Values of maximum gap near the Fermi level, change in volume per atom and distance to the site's neighbours for bismuth-doped crystals that contain germanium

The table below lists the maximum gap near the Fermi level, change in volume per atom and distance to the site's neighbours of 11 bismuth-doped crystals that contain germanium, calculated with PBE in the unnamed plane-wave code.

| crystal | crystal structure | defect | max. gap near the Fermi level (eV) | change in volume (%) | mean distance to neighbours (Å) |
|---|---|---|---|---|---|
| Y2Ge2O7 | Fd-3m | Bi-doped, cell of 44 atoms | 1.39 | 3.7 | 2.1987 |
| ZrHfGe2O8 | I-4 | Bi-doped, cell of 24 atoms | 2.17 | 5.7 | 2.1218 |
| Si4GeC5 | R3m | Bi-doped, cell of 40 atoms | 1.43 | 3.4 | 2.1776 |
| SiGeO4 | P2_1/c | Bi-doped, cell of 48 atoms | 1.29 | 3.9 | 2.1463 |
| Si5GeN8 | I-4 | Bi-doped, cell of 56 atoms | 1.85 | 3.1 | 2.1860 |
| Si3GeO8 | P2/m | Bi-doped, cell of 48 atoms | 1.77 | 5.2 | 2.1336 |
| SiGe | zinc blende | Bi-doped, cell of 32 atoms | 0.30 | 2.1 | 2.6819 |
| Si3Ge5 | P3m1 | Bi-doped, cell of 72 atoms | 0.24 | 1.3 | 2.6979 |
| GeSnO4 | Cmmm | Bi-doped, cell of 24 atoms | 0.53 | 6.9 | 2.1888 |
| Si2GeO6 | C2 | Bi-doped, cell of 36 atoms | 3.34 | 6.3 | 2.1267 |
| HfGeO4 | I4_1/a | Bi-doped, cell of 24 atoms | 2.33 | 5.7 | 2.1205 |

Among these crystals, Bi-doped Si2GeO6 shows the largest maximum gap near the Fermi level (3.34 eV), while Bi-doped Si3Ge5 shows the smallest (0.24 eV). There is a general tendency for the maximum gap near the Fermi level to be smaller when the distance to the site's neighbours is larger.

Against this tendency, the maximum gap near the Fermi level of Bi-doped Si5GeN8 is larger than that of Bi-doped SiGeO4, 1.85 eV as opposed to 1.29 eV, even though Bi-doped Si5GeN8 has the larger distance to the site's neighbours of the two (2.1860 Å as opposed to 2.1463 Å). For the 7 crystals that contain oxygen, the mean maximum gap near the Fermi level comes to 1.83 eV, whereas the other crystals average 0.95 eV. Although the distance to the site's neighbours of Bi-doped Si3GeO8 (2.1336 Å) is close to that of Bi-doped Si2GeO6 (2.1267 Å), the two crystals differ markedly in maximum gap near the Fermi level, with 1.77 eV and 3.34 eV.